CP2K calculations with LDA gave the surface energy relative to the bulk and H2, minimum direct gap and electron affinity of the 6 films with (100) faces tabulated below.

\begin{tabular}{lrrrrr}
\hline
crystal & crystal structure & film & surface energy against bulk and H2 (J/m²) & minimum direct gap (eV) & electron affinity (eV) \\
\hline
SiGe(100) & Iba2 & 10.2 Å, H-capped & 0.0 & 0.215 & 3.7 \\
Si3Sn(100) & Pmma & 6.0 Å, H-capped & 0.0 & 0.968 & 3.7 \\
GeSn(100) & Pmma & 6.5 Å, H-capped & 0.2 & 1.376 & 3.3 \\
SiGe4(100) & C2/m & 5.7 Å, H-capped & 0.2 & 1.783 & 3.1 \\
Si3Ge(100) & Fmm2 & 7.8 Å, H-capped & 0.1 & 1.367 & 3.4 \\
SiGe5(100) & I-4m2 & 4.0 Å, H-capped & 0.1 & 2.129 & 2.5 \\
\hline
\end{tabular}

A larger electron affinity tends to go with a smaller minimum direct gap. The largest minimum direct gap belongs to SiGe5(100) (2.129 eV), the smallest minimum direct gap to SiGe(100) (0.215 eV).